**Calculated mean nearest-neighbour distance and maximum atomic spin moment of crystals of space group Pmm2**

This table gives calculated values of the mean nearest-neighbour distance and maximum atomic spin moment for 14 crystals of space group Pmm2. The calculations were carried out with PBE in VASP 6.6.1.

```
crystal	mean nearest-neighbour distance (Å)	max. spin moment of an atom (μB)
MnFe2CoNi8	2.49	3.29
Fe3Co5	2.42	2.72
Fe3Ni4Pd2Pt3	2.58	3.15
ZrCo3Si4	2.38	0.25
Mn4Fe3CoPt4	2.66	3.54
Ba2NbFeO6	2.15	3.58
Fe3WMo2Ge2	2.62	2.28
Fe3Ni4Pd4Pt	2.58	3.20
Ta3VSe10	2.46	1.32
Ni2AuPd	2.64	0.70
TiAl2GaSb2As2	2.59	0.84
Ti3Al3Ru2	2.62	0.24
TaVCN	2.16	0.11
Ag3Ir	2.76	0.59
```

Of all the entries, TaVCN shows the smallest maximum atomic spin moment and Ba2NbFeO6 the largest, with values of 0.11 μB and 3.58 μB respectively. For the crystals listed, the maximum atomic spin moment and the mean nearest-neighbour distance appear to vary independently of each other. The 7 crystals that contain iron have a mean maximum atomic spin moment of 3.11 μB, compared with 0.58 μB for the others.